### Crystals of space group P-4m2 compared by band gaps

The table collects calculated band gaps for 15 crystals of space group P-4m2. The method was LDA (VWN), and the program FLEUR. The geometries were not relaxed with the method used here but beforehand with PBEsol. The column for mean atomic mass is included for comparison. It is fixed by the formula rather than obtained from the calculations.

| crystal | band gap (eV) | mean atomic mass (u) |
|---|---|---|
| GaAlP2 | 1.4 | 39.66 |
| GaAlN2 | 2.9 | 31.18 |
| ZnCdTe2 | 0.7 | 108.25 |
| Mn2Au3Ir3 | 0.0 | 159.68 |
| Y2MnCoPb2 | 0.0 | 117.68 |
| In2SbP | 0.0 | 95.59 |
| HgCdTe2 | 0.0 | 142.05 |
| ZnBeS2 | 2.9 | 34.63 |
| ScNbO4 | 1.8 | 33.64 |
| In4Sb3P | 0.0 | 106.94 |
| LiGaSe2 | 1.1 | 58.65 |
| YNbO4 | 1.6 | 40.97 |
| TaAlO4 | 3.0 | 45.32 |
| CuAgCl2 | 0.3 | 60.58 |
| MgCdTe2 | 1.3 | 97.98 |

Crystals with a larger band gap mostly have a lower mean atomic mass. Not every pair fits, however. For ZnCdTe2 and In2SbP the band gap is 0.7 eV and 0.0 eV, and the mean atomic mass is 108.25 u and 95.59 u, so the larger band gap here goes with the higher mean atomic mass. A similar departure is seen with TaAlO4 and ScNbO4. The band gap of TaAlO4 is larger than that of ScNbO4, 3.0 eV against 1.8 eV, but its mean atomic mass, 45.32 u, is higher than that of ScNbO4, which is 33.64 u. Among the crystals listed, 3 contain aluminium. Their band gap averages 2.4 eV, compared with 0.8 eV for the others.